This table holds calculated band gap, work function and mean nearest-neighbour distance for 6 films that contain calcium. The method was LDA, run in VASP 6.6.1.

<table>
<tr><th>crystal</th><th>crystal structure</th><th>film</th><th>band gap (eV)</th><th>work function (eV)</th><th>mean nearest-neighbour distance (Å)</th></tr>
<tr><td>CaMg2Sn3(100)</td><td>–</td><td>11 Å, Ca at the surface</td><td>0.00</td><td>2.9</td><td>2.92</td></tr>
<tr><td>SrCa2Mg3Sc3Cd3(110)</td><td>–</td><td>8 Å, Ca at the surface</td><td>0.00</td><td>3.5</td><td>2.99</td></tr>
<tr><td>Ca2Au2Pb(100)</td><td>P4/mbm</td><td>3.9 Å</td><td>0.00</td><td>3.5</td><td>2.89</td></tr>
<tr><td>CaBe2Ge2(100)</td><td>P4/nmm</td><td>3.9 Å</td><td>0.00</td><td>4.0</td><td>2.35</td></tr>
<tr><td>CaMoS2Cl(100)</td><td>I-4m2</td><td>5.7 Å</td><td>0.00</td><td>4.6</td><td>2.40</td></tr>
<tr><td>Ca2CuCl2O2(100)</td><td>I4/mmm</td><td>3.8 Å</td><td>0.00</td><td>5.7</td><td>2.23</td></tr>
</table>

Crystals with a larger work function tend to have a smaller mean nearest-neighbour distance. The rule is not strict. SrCa2Mg3Sc3Cd3(110) is an exception. Its work function is larger than that of CaMg2Sn3(100) (3.5 eV against 2.9 eV). Yet its mean nearest-neighbour distance is larger: 2.99 Å against 2.92 Å. Of all the crystals here, SrCa2Mg3Sc3Cd3(110) has the largest mean nearest-neighbour distance: 2.99 Å. At the other end sits Ca2CuCl2O2(100), with 2.23 Å.